The table below lists the mean nearest-neighbour distance and surface energy of 10 films with (110) faces, all calculated with PET-OMAD-S+D3(BJ) in UPET 0.3.1.

```
crystal	crystal structure	film	mean nearest-neighbour distance (Å)	surface energy (J/m²)
CuCl(110)	zinc blende	7.5 Å	2.2180	0.3
ScAlN2(110)	P4/mmm	10.7 Å	2.0680	1.8
NaBr(110)	rock salt	12.6 Å	2.8661	0.5
GaAs(110)	zinc blende	16.1 Å	2.4218	0.9
GaCuSe2(110)	I-42d	11.9 Å	2.3478	0.7
NaLiCl2(110)	P4/mmm	10.7 Å	2.5422	0.3
NbAs(110)	I4_1md	4.9 Å	2.5974	2.5
AgCl(110)	rock salt	3.9 Å	2.5420	0.6
NbP(110)	I4_1md	8.2 Å	2.4523	3.3
GaAlSb2(110)	I-42d	13.0 Å	2.6221	0.8
```

Sorting the crystals by surface energy gives no clear ordering of the mean nearest-neighbour distance. Of all the crystals listed, NaBr(110) has the largest mean nearest-neighbour distance (2.8661 Å) and ScAlN2(110) the smallest (2.0680 Å).